**Results for tantalum-doped crystals: change in volume per atom, distance to the site's neighbours and substitution energy**

Below are change in volume per atom, distance to the site's neighbours and substitution energy of 10 tantalum-doped crystals, all computed with MACE-MPA-0 using MACE 0.3.16.

\begin{tabular}{lrrrrr}
\hline
crystal & crystal structure & defect & change in volume (\%) & mean distance to neighbours (Å) & substitution energy (eV) \\
\hline
YB6 & Pm-3m & Ta-doped, cell of 28 atoms & 0.96 & 3.05 & 4.13 \\
ZrHfO4 & P-4m2 & Ta-doped, cell of 24 atoms & -1.10 & 1.92 & 2.13 \\
HfN & rock salt & Ta-doped, cell of 32 atoms & -0.36 & 2.28 & 1.72 \\
Hf2CO & R-3m & Ta-doped, cell of 28 atoms & -0.41 & 2.28 & 1.40 \\
ZrHfTi2Si8 & Cm & Ta-doped, cell of 24 atoms & 0.28 & 2.72 & 0.64 \\
ZrTi2Pb3O9 & Cmm2 & Ta-doped, cell of 30 atoms & -3.56 & 1.87 & 0.49 \\
V3B2 & P4/mbm & Ta-doped, cell of 30 atoms & 1.43 & 2.35 & 0.26 \\
Nb2C & CdI2 type & Ta-doped, cell of 27 atoms & -0.07 & 2.18 & -0.17 \\
Co2Mo & I4\_1/amd & Ta-doped, −1.2\% biaxial strain in the (001) plane, cell of 24 atoms & 0.67 & 2.78 & -0.76 \\
NaLiNb2O6 & R3 & Ta-doped, cell of 40 atoms & -0.39 & 1.92 & -1.17 \\
\hline
\end{tabular}

A larger distance to the site's neighbours mostly goes with a larger change in volume per atom. One case against the tendency is Ta-doped Co2Mo versus Ta-doped V3B2: distance to the site's neighbours 2.78 Å against 2.35 Å, but change in volume per atom 0.67 % against 1.43 %, so the change in volume per atom of Ta-doped Co2Mo is smaller. Mean change in volume per atom: −1.36 % for the 4 crystals that contain oxygen, 0.48 % for the others. The defects are neutral, and their energies are for atoms exchanged with the pure elements.